The table gives the mean nearest-neighbour distance and formation energy calculated for 11 crystals of three elements. The calculations were performed with UPET 0.3.1 at the PET-OMat-S level.

```
crystal	mean nearest-neighbour distance (Å)	formation energy (eV/atom)
YCuAs2 (P4/nmm)	2.68	-0.82
Cu7SiGe (P3m1)	2.47	0.00
TiVSi4 (Amm2)	2.48	-0.43
MnCdS2 (C2/m)	2.65	-0.49
CsRe2P2 (I4/mmm)	2.68	-0.21
Sr2LuIn (Heusler)	3.59	0.00
LiMgBi (P4/nmm)	2.92	-0.35
Ga2TeN (R-3m)	2.48	0.25
Zr2VN3 (P-3m1)	2.21	-1.50
TaInS2 (P6_3/mmc)	2.58	-0.88
SiGe3Sn4 (Cm)	2.58	0.08
```

The mean nearest-neighbour distance does not vary in any systematic way with the formation energy for these crystals.